A comparison of band gap and mean nearest-neighbour distance among films with (100) faces that contain sulfur

The table below lists the band gap and mean nearest-neighbour distance of 7 films with (100) faces that contain sulfur, calculated with LDA in GPAW.

| crystal | crystal structure | film | band gap (eV) | mean nearest-neighbour distance (Å) |
|---|---|---|---|---|
| BeGaAgS3(100) | P-1 | 9.7 Å | 0.60 | 2.1543 |
| Ga2S3(100) | Imm2 | 12.6 Å | 1.80 | 2.2290 |
| CuAsS(100) | Pnma | 16.8 Å | 0.00 | 2.2293 |
| Zn3SeS2(100) | Imm2 | 5.7 Å | 2.03 | 2.2607 |
| LiAgS(100) | Cmcm | 6.8 Å | 1.96 | 2.3476 |
| ZrSiS(100) | P4/nmm | 10.5 Å | 0.00 | 2.5211 |
| Li2Bi2Se3S(100) | Imm2 | 8.4 Å | 0.64 | 2.6591 |

We see no consistent pattern linking mean nearest-neighbour distance to band gap among these crystals. Ga2S3(100) and CuAsS(100) have nearly the same mean nearest-neighbour distance (2.2290 Å and 2.2293 Å), but their band gap differs clearly: 1.80 eV against 0.00 eV.